### Mean nearest-neighbour distance, work function and surface energy of films with (11-20) faces that contain magnesium

The table lists the mean nearest-neighbour distance, work function and surface energy of 11 films with (11-20) faces that contain magnesium, calculated with PBE in VASP.

```
crystal,crystal structure,film,mean nearest-neighbour distance (Å),work function (eV),surface energy (J/m²)
Mg2Sb3(11-20),P-3m1,9.6 Å,2.87,4.06,0.35
CaMg(11-20),R-3m,11.1 Å,3.37,2.75,0.48
MgRuN2(11-20),R3m,6.5 Å,1.90,3.87,0.61
MgAl(11-20),R-3m,9.2 Å,2.88,3.54,0.70
Mg(11-20),R-3m,9.6 Å,3.14,3.59,0.74
Mg4SiGe(11-20),R-3m,6.8 Å,2.73,4.10,0.83
MgSnN2(11-20),P-6m2,7.5 Å,2.12,4.61,0.98
MgHf(11-20),WC type,9.1 Å,2.95,3.47,1.27
MgNiO2(11-20),R-3m,6.0 Å,2.01,4.15,1.82
MgB2(11-20),P6/mmm,4.6 Å,1.91,4.29,2.51
MgZrN2(11-20),R-3m,4.8 Å,2.17,3.50,2.75
```

In the table, MgSnN2(11-20) has the largest work function, at 4.61 eV, and CaMg(11-20) has the smallest work function, at 2.75 eV. In most cases, a crystal whose mean nearest-neighbour distance is larger has a smaller work function. MgSnN2(11-20) and MgRuN2(11-20) run against this tendency. MgSnN2(11-20) has the larger mean nearest-neighbour distance, 2.12 Å against 1.90 Å, but its work function, 4.61 eV, is larger than the 3.87 eV of MgRuN2(11-20).